## Band gap and electron affinity, calculated for films with (110) faces

For 8 films with (110) faces, band gap and electron affinity were calculated with r2SCAN+rVV10 in VASP, and the table gives the results. The crystal structures were relaxed beforehand with PBE.

```
crystal      crystal structure             film  band gap (eV)  electron affinity (eV)
SiO2(110)               C222_1           13.2 Å          2.072                   4.703
AlP(110)           zinc blende           15.6 Å          1.552                   4.457
RbKAu2(110)            Heusler            5.8 Å          1.378                   2.282
Sn(110)                diamond  7.0 Å, H-capped          0.946                   3.893
YScN2(110)              P4/mmm            9.5 Å          0.500                   2.859
InN(110)           zinc blende           14.3 Å          0.402                   4.991
BSb(110)           zinc blende            7.5 Å          0.381                   4.569
TiC(110)           zinc blende           11.7 Å          0.326                   3.379
```

No clear link between band gap and electron affinity appears here. Of all entries, InN(110) has the largest electron affinity (4.991 eV) and RbKAu2(110) the smallest (2.282 eV).